**Calculated transverse speed of sound and elastic constant C11 for crystals of four elements**

The table below lists the transverse speed of sound and elastic constant C11 of 16 crystals of four elements, all calculated with PET-OMat-S in UPET 0.3.1.

```
crystal              transverse speed of sound (km/s)  C11 (GPa)
K4BeAsP (R3m)                                    2.06       29.9
CdPb2Te2Se (I4/mmm)                              1.62       51.4
ZnCuTeS (R3m)                                    1.50       72.7
Ba2HgTeO6 (Fm-3m)                                2.11      139.4
Al2InAs2N (I-4m2)                                2.77      139.7
CeNi2SiGe (I4mm)                                 2.62      194.8
Nb4Co4NiRu (P4/mmm)                              2.39      225.3
MgMn6Ga3As3 (P-6m2)                              3.22      245.6
Cr4GaInC2 (P-6m2)                                3.55      248.2
La2TiGaO6 (P4/mmm)                               3.32      304.9
Al2Ga3InN6 (R3)                                  4.37      316.4
CoNi4Cu2Pt (P3m1)                                2.61      317.4
TiAl2Co4W (P4/mmm)                               3.18      320.8
AlFe2Co4Ge (P4/nmm)                              3.21      327.2
TaMnAlCo (F-43m)                                 3.51      379.6
Hf3V2CN4 (R3m)                                   3.56      410.9
```

In general, the elastic constant C11 rises with the transverse speed of sound, though not in every case. One departure concerns MgMn6Ga3As3 and CoNi4Cu2Pt. The transverse speed of sound is 3.22 km/s for MgMn6Ga3As3 and 2.61 km/s for CoNi4Cu2Pt, while the elastic constant C11 is 245.6 GPa and 317.4 GPa respectively, so the elastic constant C11 of MgMn6Ga3As3 is lower despite the higher transverse speed of sound.